### Densities of states near the Fermi level of crystals of four elements

This table holds calculated values of the densities of states near the Fermi level for 11 crystals of four elements. The calculations were done in VASP 6.6.1 at the rSCAN level. We take the crystal structures as relaxed earlier with LDA. The mean atomic mass follows from the formula and does not depend on the calculations.

| crystal | structure | mean atomic mass (u) | DOS within 0.2 eV of the Fermi level (states/eV per atom) |
|---|---|---|---|
| Au2SnPbO4 | P-3m1 | 97.98 | 0.32 |
| SrNbSeO2 | P4/mmm | 58.30 | 0.29 |
| MnCdTeSe | R-3m | 93.48 | 0.43 |
| ScNbCo2Sn2 | R3m | 82.19 | 1.04 |
| VCo2MoP4 | P-6m2 | 48.58 | 0.41 |
| Al3Ga3Au2Ir2 | Pm | 106.85 | 0.19 |
| LiCdAu2Pt4 | Pmmm | 161.70 | 0.41 |
| SrNbSO2 | P4/mmm | 48.92 | 0.26 |
| SrNbTeO2 | P4/mmm | 68.02 | 0.39 |
| MnHgTeSe | R-3m | 115.52 | 0.31 |
| Li2AgAuSn2 | P-6m2 | 92.69 | 0.25 |

Knowing the mean atomic mass of a crystal here tells us little about its density of states near the Fermi level. ScNbCo2Sn2 has the highest density of states near the Fermi level of the table, 1.04 states/eV per atom. At the other end is Al3Ga3Au2Ir2, with 0.19 states/eV per atom. For SrNbSO2 0.26 states/eV per atom, SrNbSeO2 0.29 states/eV per atom, SrNbTeO2 0.39 states/eV per atom, which differ only in one element from the same group, the density of states near the Fermi level increases from each crystal to the next.